**Crystals that contain lead: formation energy and band gap**

The table below lists the formation energy and band gap of 13 crystals that contain lead, all calculated with r2SCAN in VASP.

| crystal | structure | formation energy (eV/atom) | band gap (eV) |
|---|---|---|---|
| SiPb6C5 | Cm | 1.0854 | 0.000 |
| GeSn2Pb4C | P3m1 | 0.6057 | 0.000 |
| Si7Pb | Pm | 0.1750 | 0.000 |
| GeSn2Pb3 | Imm2 | 0.1638 | 0.000 |
| Ge15Pb | P3m1 | 0.0760 | 0.000 |
| KNaPb7 | P3m1 | −0.1152 | 0.000 |
| Th3Co3SnPb2 | Amm2 | −0.3269 | 0.000 |
| ZnPb2Te3 | I4/mmm | −0.3521 | 0.000 |
| Cd3Pb3Te5S | Pmmm | −0.4104 | 0.000 |
| Cd2Pb6Se5S3 | Pm | −0.6578 | 0.883 |
| Ba3PbO4 | Amm2 | −2.4553 | 2.225 |
| TaAlPb2O6 | P4/mmm | −2.4993 | 1.855 |
| HfAl2PbO6 | R32 | −2.8428 | 2.813 |

The formation energy ranges from −2.8428 eV/atom for HfAl2PbO6 up to 1.0854 eV/atom for SiPb6C5. On the whole, the formation energy and the band gap move in opposite directions: where the formation energy is higher, the band gap is usually smaller.

The tendency does not hold everywhere. Compared with TaAlPb2O6, Ba3PbO4 has a higher formation energy (−2.4553 eV/atom against −2.4993 eV/atom) but a larger band gap (2.225 eV against 1.855 eV). If we separate the 3 crystals that contain oxygen from the rest, the mean formation energy comes to −2.5991 eV/atom for that group and 0.0243 eV/atom for the others.